For 11 films that contain zinc, the work function, band gap, mean nearest-neighbour distance and surface energy were calculated with PBE, using VASP 6.6.1. The results are given in the table below.

```
crystal        crystal structure    film  work function (eV)  band gap (eV)  mean nearest-neighbour distance (Å)  surface energy (J/m²)
Zr2Zn(100)                I4/mmm   4.9 Å                3.46          0.000                                 2.93                  1.637
MgZnO2(010)                 Cmmm   3.9 Å                4.81          0.000                                 1.93                  3.114
MnZn3(0001)             P6_3/mmc   6.5 Å                4.37          0.000                                 2.72                  0.993
Mg2Zn(10-10)               P-62m   9.3 Å                3.60          0.000                                 2.80                  0.681
CaZn3Se4(010)               Amm2   5.1 Å                5.15          0.000                                 2.45                  0.962
Ca2ZnSn(010)                Amm2   4.4 Å                2.35          0.000                                 2.86                  0.617
LiZn(111)                  Fd-3m   7.1 Å                2.91          0.000                                 2.58                  0.716
ZnFeCo2(110)              P4/mmm   4.0 Å                4.46          0.000                                 2.41                  1.792
Zn2Cu3(001)                 Immm  20.0 Å                4.40          0.000                                 2.58                  1.434
ZnBe3O4(010)                Amm2  10.2 Å                4.59          0.000                                 1.63                  3.240
MgZn(100)                   Pmmn   9.3 Å                3.49          0.000                                 2.77                  0.648
```

The surface energy ranges from 0.617 J/m² for Ca2ZnSn(010) to 3.240 J/m² for ZnBe3O4(010). The mean nearest-neighbour distance and the surface energy mostly move in opposite directions. A crystal with a larger mean nearest-neighbour distance usually has a lower surface energy. Compare Zr2Zn(100) and LiZn(111): the mean nearest-neighbour distance is larger for Zr2Zn(100) (2.93 Å as opposed to 2.58 Å), yet the surface energy of Zr2Zn(100) is higher, at 1.637 J/m² against 0.716 J/m².